The table below gives the mean nearest-neighbour distance and isotopically pure lattice thermal conductivity at 300 K of 9 crystals of space group Pmm2, calculated with r2SCAN in the unnamed plane-wave code.

```
crystal	mean nearest-neighbour distance (Å)	lattice thermal conductivity at 300 K, single isotopes (W/(m K))
GaIn5AsP5	2.525	24
Zn3CdO4	1.997	16
Al3GaAsP3	2.384	48
Ga2In2Sb3As	2.655	12
Cd4SeS3	2.558	9
MgZn5S6	2.342	20
CdHgTeSe	2.722	1
Ga2In2Bi3As	2.717	4
MgZn5Se6	2.462	13
```

On the whole, the isotopically pure lattice thermal conductivity at 300 K and the mean nearest-neighbour distance move in opposite directions: a higher isotopically pure lattice thermal conductivity at 300 K mostly goes with a smaller mean nearest-neighbour distance. One exception is GaIn5AsP5. Its isotopically pure lattice thermal conductivity at 300 K of 24 W/(m K) is higher than the 16 W/(m K) of Zn3CdO4, but its mean nearest-neighbour distance, 2.525 Å, is larger than that of Zn3CdO4, 1.997 Å. Of all entries, Zn3CdO4 shows the smallest mean nearest-neighbour distance, 1.997 Å, while CdHgTeSe shows the largest, 2.722 Å.